## Table of elastic constant C12, density, Poisson's ratio and elastic constant C44 for crystals with the cubic perovskite structure that contain oxygen

Here I have collected elastic constant C12, density, Poisson's ratio and elastic constant C44 for 6 crystals with the cubic perovskite structure that contain oxygen. All values were calculated with LDA, using the unnamed code.

```
crystal	C12 (GPa)	density (g/cm³)	Poisson's ratio	C44 (GPa)
AlInO3	153	6.5	0.302	104.0
LaFeO3	150	7.6	0.303	96.5
PbZrO3	96	8.3	0.295	65.6
NaSbO3	54	5.5	0.225	86.2
HfPbO3	96	10.6	0.286	72.5
BaFeO3	125	7.1	0.245	132.9
```

On the whole, the Poisson's ratio rises with the elastic constant C12: where the elastic constant C12 is higher, the Poisson's ratio is mostly higher too. The tendency does not hold for BaFeO3 and PbZrO3. Although BaFeO3 has the higher elastic constant C12, 125 GPa compared with 96 GPa, its Poisson's ratio of 0.245 is lower than the 0.295 of PbZrO3. LaFeO3 has the highest Poisson's ratio here, at 0.303, and NaSbO3 the lowest, at 0.225.